# Calculated density, lattice parameter a and formation energy of crystals of the Cu3Au type

Using Quantum ESPRESSO at the WC level, we obtain the density, lattice parameter a and formation energy for 13 crystals of the Cu3Au type. The table below summarizes them. We derive the mean atomic mass from the formula alone, not from the calculations.

```
crystal  density (g/cm³)  mean atomic mass (u)   a (Å)  formation energy (eV/atom)
TaPd3               13.7                125.05  3.9284                       −0.34
TaPt3               20.5                191.55  3.9601                       −0.55
TiPt3               17.6                158.28  3.9060                       −0.88
Al3Cu                4.1                 36.12  3.8895                       −0.04
CoTc3               11.2                 87.48  3.7382                        0.03
Co3Tc               10.4                 68.45  3.5273                        0.11
TiPd3               10.5                 91.78  3.8773                       −0.68
TaRu3               14.0                121.04  3.8624                       −0.18
Al3Rh                5.4                 45.96  3.8458                       −0.49
TaIr3               21.3                189.40  3.8924                       −0.69
Al3Ag                4.8                 47.20  4.0398                        0.01
TaRh3               14.2                122.42  3.8567                       −0.63
ZrAl3                4.2                 43.04  4.0734                       −0.49
```

- Among these crystals, TaIr3 has the highest density, 21.3 g/cm³, and Al3Cu the lowest, 4.1 g/cm³.
- On the whole, the density grows with the mean atomic mass, although the trend admits exceptions.
- TaPd3 and TaRu3 depart from the trend. With a mean atomic mass of 125.05 u, TaPd3 exceeds TaRu3 (121.04 u), yet the density of TaPd3, 13.7 g/cm³, is lower than that of TaRu3, 14.0 g/cm³.
- The 4 crystals that contain aluminium have a mean density of 4.6 g/cm³, the others one of 14.8 g/cm³.